**Results for crystals that contain indium: volume per atom and density**

Using UPET with PET-MAD-S 1.6, we computed the volume per atom and density of 15 crystals that contain indium. The table gives the values. Unlike the other columns, the mean atomic mass followed directly from the formula.

| crystal | volume per atom (Å³) | mean atomic mass (u) | density (g/cm³) |
|---|---|---|---|
| AlGaIn4Sb4As2 (Cm) | 30.5 | 99.41 | 5.405 |
| ZnIn2Pt (P4/mmm) | 18.5 | 122.53 | 11.004 |
| ScInN2 (Pmm2) | 11.9 | 46.95 | 6.528 |
| Sc4In3N7 (R3m) | 11.8 | 44.45 | 6.252 |
| GaInCu2Se4 (I-4) | 23.2 | 78.44 | 5.611 |
| LuGa2InO6 (R3) | 11.3 | 52.52 | 7.707 |
| AlIn4Sb3As2 (Cm) | 31.0 | 100.14 | 5.357 |
| AlGa2InSe6 (R3) | 22.3 | 75.51 | 5.626 |
| ScAlInN3 (Imm2) | 10.7 | 38.13 | 5.892 |
| Al3In3Sb4As2 (P3m1) | 30.0 | 88.52 | 4.908 |
| GaInAs2 (R3m) | 25.7 | 83.60 | 5.410 |
| InS (CsCl type) | 20.6 | 73.44 | 5.933 |
| SrIn2SbP (P6_3mc) | 30.2 | 94.00 | 5.170 |
| In4SbAsP2 (P-42m) | 28.5 | 89.74 | 5.223 |
| AlGaIn2P4 (I-4) | 22.9 | 56.28 | 4.087 |

At the top of the range for volume per atom was AlIn4Sb3As2 with 31.0 Å³. At the bottom was ScAlInN3 with 10.7 Å³. On the whole, the volume per atom tended to be larger where the mean atomic mass was higher. Comparing ZnIn2Pt with Al3In3Sb4As2 gave an exception. ZnIn2Pt had a higher mean atomic mass, 122.53 u against 88.52 u, and still a volume per atom that was smaller, 18.5 Å³ against 30.0 Å³.